# Table of volume per atom, formation energy and density for crystals that contain gold

The table lists the volume per atom, formation energy and density of 8 crystals that contain gold, calculated with r2SCAN in VASP. Unlike the other columns, the mean atomic mass derives from the formula rather than from the calculations.

\begin{tabular}{lrrrr}
\hline
crystal & mean atomic mass (u) & volume per atom (Å³) & formation energy (eV/atom) & density (g/cm³) \\
\hline
CsRb3Au7Sn2 (R3m) & 154.27 & 30.8 & -0.40 & 8.32 \\
In2Ag3Au3 (P-6m2) & 143.02 & 18.4 & -0.12 & 12.90 \\
ScInAu2 (Heusler) & 138.43 & 19.2 & -0.70 & 11.99 \\
In2AuSb3 (Imm2) & 131.98 & 33.0 & -0.06 & 6.64 \\
Ag4Au (Ccce) & 125.69 & 19.4 & 0.16 & 10.75 \\
AlAuSe2 (I-42d) & 95.47 & 24.2 & -0.57 & 6.56 \\
CdAu2SnS4 (I-42m) & 94.16 & 24.1 & -0.28 & 6.48 \\
Ni2AuSi (Heusler) & 85.61 & 12.5 & -0.08 & 11.34 \\
\hline
\end{tabular}

- The volume per atom ranges from 12.5 Å³ for Ni2AuSi to 33.0 Å³ for In2AuSb3.
- Crystals with a higher density generally have a smaller volume per atom.
- One departure from the trend concerns CsRb3Au7Sn2 and CdAu2SnS4. The density is 8.32 g/cm³ for CsRb3Au7Sn2 and 6.48 g/cm³ for CdAu2SnS4, while the volume per atom is 30.8 Å³ and 24.1 Å³ respectively, so the volume per atom of CsRb3Au7Sn2 is larger.
- The higher density of CsRb3Au7Sn2 compared with CdAu2SnS4 follows entirely from its greater mean atomic mass, 154.27 u against 94.16 u, which outweighs its larger volume per atom.
- The density hardly distinguishes In2AuSb3 from AlAuSe2, at 6.64 g/cm³ and 6.56 g/cm³, whereas the volume per atom differs clearly: 33.0 Å³ against 24.2 Å³.